**Comparing density, minimum direct gap and mean nearest-neighbour distance among crystals of four elements**

The following table gives calculated values for the density, minimum direct gap and mean nearest-neighbour distance of 11 crystals of four elements. The calculations were carried out in tblite with GFN1-xTB. The mean atomic mass is included for comparison. It is fixed by the formula and is not a computed result.

```
crystal      structure  density (g/cm³)  mean atomic mass (u)  minimum direct gap (eV)  mean nearest-neighbour distance (Å)
B4AsP2N           Amm2              3.7                    24                      0.6                                 1.81
TiSi4GeN8           Pm              3.5                    25                      1.3                                 1.76
HfTiSi8C10          Cm              4.0                    29                      0.8                                 1.93
Si4GePbN8        F-43m              5.9                    36                      2.0                                 1.94
HfSi5Ge2C4        Pmm2              4.7                    43                      0.2                                 2.08
SiGe7Sn2C10         C2              6.0                    45                      2.4                                 1.97
Si3Ge2PbC2          Pm              5.4                    58                      0.2                                 2.07
WMoSeS3             Pm              7.1                    76                      1.2                                 2.44
W3MoSe2S6         P3m1              7.9                    83                      0.8                                 2.44
W2MoSe2S4         P3m1              7.8                    83                      1.3                                 2.45
W3MoSe5S3         P3m1              8.6                    95                      0.9                                 2.48
```

In most cases, a crystal whose mean nearest-neighbour distance is larger also has a mean atomic mass that is higher. Not every crystal fits this picture. For B4AsP2N the mean nearest-neighbour distance is 1.81 Å, which is larger than the 1.76 Å of TiSi4GeN8, but for TiSi4GeN8 the mean atomic mass is 25 u, and that of B4AsP2N, 24 u, is lower. Of the crystals in the table, W3MoSe5S3 has the largest mean nearest-neighbour distance, 2.48 Å, and TiSi4GeN8 has the smallest, 1.76 Å.